Computed density of states near the Fermi level and work function of films with (010) faces that contain silicon

Listed are 12 films with (010) faces that contain silicon with their density of states near the Fermi level and work function, all calculated with r2SCAN as implemented in VASP 6.6.1. The geometries were relaxed with PBEsol prior to these calculations.

| crystal | crystal structure | film | DOS within 0.2 eV of the Fermi level (states/eV per atom) | work function (eV) |
|---|---|---|---|---|
| Si4GeC(010) | Imm2 | 7.3 Å | 0.175 | 4.85 |
| Ni2SiGe(010) | Pmc2_1 | 11.3 Å | 0.459 | 4.37 |
| PdPtSi(010) | C2/m | 7.9 Å | 0.513 | 5.04 |
| TaWSi2Ge2(010) | Amm2 | 9.3 Å | 0.515 | 4.25 |
| Zr3Ru2WSi3(010) | Amm2 | 11.8 Å | 0.566 | 3.97 |
| TiIrSi2(010) | P2_1/m | 8.0 Å | 0.579 | 4.87 |
| HfTiSi4(010) | Amm2 | 7.2 Å | 0.609 | 4.57 |
| VW2Si6(010) | Immm | 7.8 Å | 0.697 | 4.49 |
| TiSiGe(010) | P2_1/c | 7.3 Å | 0.709 | 3.97 |
| TiTaSi2(010) | P-6m2 | 7.3 Å | 0.720 | 3.49 |
| HfTaSi(010) | Ima2 | 9.5 Å | 0.793 | 3.45 |
| ScCoSi(010) | Pnma | 4.0 Å | 0.825 | 3.36 |

Among these crystals, the largest work function belongs to PdPtSi(010) and the smallest work function to ScCoSi(010). A larger work function generally goes with a lower density of states near the Fermi level across these crystals.

Compare TiIrSi2(010) with Ni2SiGe(010): the work function is 4.87 eV against 4.37 eV, while the density of states near the Fermi level is 0.579 states/eV per atom against 0.459 states/eV per atom, so the density of states near the Fermi level of TiIrSi2(010) is higher despite its larger work function. HfTiSi4(010) and TaWSi2Ge2(010) likewise break the trend. The work function of HfTiSi4(010) is larger, at 4.57 eV compared with 4.25 eV, whereas its density of states near the Fermi level is higher: 0.609 states/eV per atom against 0.515 states/eV per atom for TaWSi2Ge2(010).